Tabulated are calculated distance to the site's neighbours and change in volume per atom (CHGNet 0.3.0, the chgnet package) for 10 point defects in crystals that contain zinc.

| crystal | crystal structure | defect | mean distance to neighbours (Å) | change in volume (%) |
|---|---|---|---|---|
| ZrZn2Al | P4/mmm | 25% Cd | 2.9458 | 2.08 |
| MnZn5Se6 | Pmm2 | Te-doped, cell of 24 atoms | 2.7004 | 1.99 |
| ZnHg2Te3 | Imm2 | 6.67% Bi | 2.8411 | 0.98 |
| Zn3Cd2O5 | I-4m2 | 6.67% In | 2.0997 | 0.97 |
| Mg4Zn3O7 | R3m | 14.3% N | 2.1411 | 0.88 |
| ZnS | P6_3mc | As-doped, cell of 32 atoms | 2.3725 | 0.73 |
| Na2MgZnAs2 | P-4m2 | Ag-doped, −2% biaxial strain in the (001) plane, cell of 24 atoms | 2.8082 | 0.67 |
| MgZnF4 | Cmmm | Li-doped, cell of 24 atoms | 2.0921 | -0.77 |
| MgZn4O5 | R3m | Al-doped, cell of 30 atoms | 1.8158 | -1.02 |
| ZnWO4 | F-43m | 12.5% V | 1.7309 | -1.03 |

The change in volume per atom is largest for ZrZn2Al with 25% Cd, at 2.08 %, and smallest for ZnWO4 with 12.5% V, at -1.03 %. Where the change in volume per atom is larger, the distance to the site's neighbours is usually larger too. Zn3Cd2O5 with 6.67% In and Ag-doped Na2MgZnAs2 run against this trend. The change in volume per atom of Zn3Cd2O5 with 6.67% In is larger (0.97 % against 0.67 %), but its distance to the site's neighbours is smaller (2.0997 Å against 2.8082 Å). Crystals that contain magnesium (4 in total) average -0.06 % in change in volume per atom, the others 0.95 %.